In the following table you will find 11 crystals of four elements together with their volume per atom and formation energy. All of these numbers were calculated with PBEsol in GPAW 26.7.0.

| crystal | structure | volume per atom (Å³) | formation energy (eV/atom) |
|---|---|---|---|
| NaLi5ZnGa2 | Cm | 18.9 | −0.1161 |
| Al2In4Sb3P3 | P3m1 | 27.9 | −0.1501 |
| TaCoIrRu | Pmmm | 13.6 | −0.3890 |
| Pt2TeSeS2 | Pm | 19.3 | −0.3904 |
| Zr3TaSi3Ge | Pmm2 | 17.3 | −0.5418 |
| MnBeSeS | Pmm2 | 18.9 | −0.5534 |
| Al3NiPtIr | P4mm | 13.2 | −0.8291 |
| ZrHf3Nb2N6 | P-3m1 | 11.2 | −1.6827 |
| SrGe2PbO6 | P4/mmm | 11.2 | −1.8680 |
| Ba2TiSnO6 | P4/mmm | 13.3 | −2.7430 |
| Zr2HfTiO8 | Immm | 12.0 | −3.3664 |

A higher formation energy usually goes with a larger volume per atom here. Compare TaCoIrRu with MnBeSeS. Although TaCoIrRu has the higher formation energy, −0.3890 eV/atom against −0.5534 eV/atom, its volume per atom of 13.6 Å³ is smaller than that of MnBeSeS, 18.9 Å³. A further exception is ZrHf3Nb2N6. Its formation energy is higher than that of Ba2TiSnO6 (−1.6827 eV/atom against −2.7430 eV/atom), yet its volume per atom is smaller (11.2 Å³ against 13.3 Å³). The formation energy ranges from −3.3664 eV/atom for Zr2HfTiO8 to −0.1161 eV/atom for NaLi5ZnGa2. If I take the 3 crystals that contain oxygen, their formation energies average −2.6591 eV/atom. For the rest of the table the average is −0.5816 eV/atom.